Change in volume per atom, distance to the site's neighbours and maximum gap near the Fermi level of point defects in crystals that contain chlorine

The table below holds calculated values of change in volume per atom, distance to the site's neighbours and maximum gap near the Fermi level for 17 point defects in crystals that contain chlorine. All of them come from PBE+D3(BJ) runs in VASP 6.6.1.

```
crystal,crystal structure,defect,change in volume (%),mean distance to neighbours (Å),max. gap near the Fermi level (eV)
MgCl2,CdI2 type,"Na-doped, cell of 27 atoms",0.20,2.671,5.40
RbCl,Cmmm,"25% Ba, −1.2% biaxial strain in the (110) plane",-0.78,3.360,4.75
BeCl2,Ibam,12.5% Se,0.76,2.207,4.30
ScCl3,R-3,12.5% Zr,0.03,2.525,3.36
AlClO,Pmmn,"P-doped, cell of 24 atoms",5.40,2.397,3.04
CuCl2,C2/m,16.7% Au,3.26,2.337,2.93
MgZnCl4,C2/m,25% Ga,1.79,2.593,2.43
CdCl2,R-3m,8.33% Sb,1.97,2.870,2.29
KNbCl6,P2_1,"Ta-doped, cell of 32 atoms",0.21,2.366,2.22
BiSCl,Pnma,"Pb-doped, cell of 24 atoms",-0.64,2.869,1.77
ZrHfCl8,P2,"Te-doped, cell of 30 atoms",1.87,2.928,1.50
NbCl4,C2/m,"Te-doped, cell of 30 atoms",2.09,2.691,0.61
As4P3Cl3,Pc,"Sb-doped, cell of 40 atoms",0.65,2.662,0.59
Cd2PCl,P3m1,16.7% Bi,5.68,2.637,0.50
BiTeCl,P6_3mc,"25% Sb, +4.5% biaxial strain in the (0001) plane",-1.21,2.973,0.44
NiCl2,R-3m,"7.14% Se, −4.5% biaxial strain in the (0001) plane",-0.50,2.360,0.42
WMoP2Cl2,P3m1,"O-doped, cell of 24 atoms",-1.20,2.044,0.33
```

Knowing the change in volume per atom tells us little about the distance to the site's neighbours here.